### Computed density of states near the Fermi level and net spin moment per atom of sheets that contain iron

For 6 sheets that contain iron, the density of states near the Fermi level and net spin moment per atom given below were computed with Quantum ESPRESSO at the LDA level. The geometries used here were obtained from an earlier relaxation with rev-vdW-DF2.

```
crystal	form	DOS within 0.2 eV of the Fermi level (states/eV per atom)	net moment per atom (μB)
FeClO	2 layers	1.060	1.32
FeCuI4	2 layers	1.060	0.76
FeCl2	4 layers	0.817	1.33
Fe2AsCl	2 layers	0.480	1.19
FeBr2	3 layers	1.000	1.33
Ga2FeS4	2 layers	0.590	0.54
```

The net spin moment per atom of FeClO (1.32 μB) is close to that of FeCl2 (1.33 μB), whereas their density of states near the Fermi level values, 1.060 states/eV per atom and 0.817 states/eV per atom, are distinctly different. A comparison of the net spin moment per atom with the density of states near the Fermi level yields no discernible pattern across this set. For the 3 entries that contain chlorine, the mean net spin moment per atom amounts to 1.28 μB, as against 0.88 μB for the rest.